Below are work function, mean nearest-neighbour distance and density of states near the Fermi level for 13 films with (001) faces, as obtained from calculations with PBEsol in VASP 6.6.1.

| crystal | crystal structure | film | work function (eV) | mean nearest-neighbour distance (Å) | DOS within 0.2 eV of the Fermi level (states/eV per atom) |
|---|---|---|---|---|---|
| MgPb(001) | Pmma | 21.4 Å | 3.888 | 3.175 | 0.42 |
| MgAlAg(001) | – | 10 Å, Al at the surface | 3.937 | 2.805 | 0.29 |
| In(001) | – | 11 Å, In at the surface | 4.090 | 3.293 | 0.55 |
| HfNi(001) | Cmcm | 12.0 Å | 4.120 | 2.558 | 0.77 |
| Al(001) | – | 12 Å, Al at the surface | 4.291 | 2.830 | 0.44 |
| MoB(001) | Cmcm | 7.7 Å | 4.363 | 2.032 | 0.67 |
| Al9Rh2(001) | P2_1/c | 4.3 Å | 4.455 | 2.443 | 0.52 |
| Ta4InTe4Se4(001) | F-43m | 16.5 Å | 4.652 | 2.602 | 0.44 |
| MgNiO2(001) | – | 8 Å, Ni at the surface | 4.663 | 2.058 | 0.31 |
| CoRh(001) | C2/m | 8.6 Å | 4.795 | 2.492 | 1.54 |
| FeNi2Ru(001) | – | 8 Å, Ru at the surface | 4.883 | 2.402 | 1.29 |
| FeB(001) | Cmcm | 5.9 Å | 5.073 | 1.918 | 0.80 |
| Pd(001) | fcc | 11.6 Å | 5.231 | 2.723 | 2.13 |

Of all entries, Pd(001) shows the largest work function (5.231 eV) and MgPb(001) the smallest (3.888 eV). The data show a tendency for density of states near the Fermi level to increase with work function: entries with a larger work function mostly have a higher density of states near the Fermi level. MgNiO2(001) and In(001) do not follow this tendency. MgNiO2(001) has the larger work function (4.663 eV against 4.090 eV), but its density of states near the Fermi level is lower (0.31 states/eV per atom against 0.55 states/eV per atom). The comparison of Ta4InTe4Se4(001) with HfNi(001) runs against the tendency too: work function is 4.652 eV for Ta4InTe4Se4(001) and 4.120 eV for HfNi(001), so Ta4InTe4Se4(001) has the larger work function, but density of states near the Fermi level is 0.44 states/eV per atom for Ta4InTe4Se4(001) and 0.77 states/eV per atom for HfNi(001), which makes it lower for Ta4InTe4Se4(001).